### Data set on crystals that contain mercury, with effective electron mass and formation energy

For 7 crystals that contain mercury, effective electron mass and formation energy were calculated with PBE in VASP and are given in the table. Mean atomic masses were taken from the formulas and were not a result of the calculations.

```
crystal            electron mass (mₑ)  mean atomic mass (u)  formation energy (eV/atom)
Rb2CdHgF6 (Fm-3m)               0.411                    60                      -2.200
Zn2Hg2SnS5 (Imm2)               0.410                    81                      -0.385
CdHg5Te6 (C2)                   0.364                   157                      -0.145
Mg5HgO6 (C2/m)                  0.289                    35                      -2.204
CaLa4HgSe8 (I-4)                0.160                   102                      -1.719
Cd3HgS4 (P3m1)                  0.076                    83                      -0.505
In2HgS4 (spinel)                0.047                    80                      -0.451
```

Where the mean atomic mass was higher, the formation energy was mostly higher too. CaLa4HgSe8 and Zn2Hg2SnS5 did not fit the tendency. CaLa4HgSe8 had the higher mean atomic mass, 102 u against 81 u, and still the lower formation energy, -1.719 eV/atom against -0.385 eV/atom. A mean formation energy of -0.447 eV/atom was found for the 3 crystals that contain sulfur, and of -1.567 eV/atom for the others.